Results for point defects in crystals that contain vanadium: distance to the site's neighbours, density of states near the Fermi level, change in volume per atom and maximum atomic spin moment

For 10 point defects in crystals that contain vanadium, the distance to the site's neighbours, density of states near the Fermi level, change in volume per atom and maximum atomic spin moment were calculated with r2SCAN using the unnamed code. The results are collected in the following table.

```
crystal    crystal structure                      defect  mean distance to neighbours (Å)  DOS within 0.4 eV of the Fermi level (states/eV per atom)  change in volume (%)  max. spin moment of an atom (μB)
Ti3VAl2C2               P3m1  Mn-doped, cell of 32 atoms                            2.101                                                        0.4                 −0.74                             2.902
NbVO4                 I4_1md                     16.7% W                            1.939                                                        0.2                 −0.23                             1.599
Nb4VSe8             P6_3/mmc   P-doped, cell of 26 atoms                            2.430                                                        0.3                 −0.12                             1.909
VCrO3                    R3c  Cd-doped, cell of 40 atoms                            2.239                                                        0.2                  1.74                             2.350
V2O3                    R-3c  Sn-doped, cell of 40 atoms                            2.065                                                        0.4                  1.87                             1.726
VPt3                  I4/mmm                    16.7% Au                            2.780                                                        0.7                  2.05                             1.507
Sr2VO4                I4/mmm  Bi-doped, cell of 35 atoms                            2.225                                                        0.2                  6.69                             0.585
TiV3O8                  Cmmm  Cl-doped, cell of 24 atoms                            2.399                                                        0.3                  7.79                             0.984
HfTi2VO8                Cmm2  Bi-doped, cell of 24 atoms                            2.291                                                        0.1                 10.59                             0.672
VO2                 P4_2/mnm   S-doped, cell of 24 atoms                            2.350                                                        0.2                 13.06                             1.124
```

The maximum atomic spin moment ranges from 0.585 μB for Bi-doped Sr2VO4 to 2.902 μB for Mn-doped Ti3VAl2C2. As a rule, the crystals whose change in volume per atom is larger are those whose maximum atomic spin moment is smaller. The tendency is not without exceptions. One departure from the trend concerns S-doped VO2 and Bi-doped Sr2VO4. With a change in volume per atom of 13.06 %, S-doped VO2 lies above Bi-doped Sr2VO4 at 6.69 %, but its maximum atomic spin moment, 1.124 μB, is larger than that of Bi-doped Sr2VO4, 0.585 μB. Among the crystals in the table, 7 contain oxygen. Their mean maximum atomic spin moment is 1.291 μB, while that of the rest is 2.106 μB.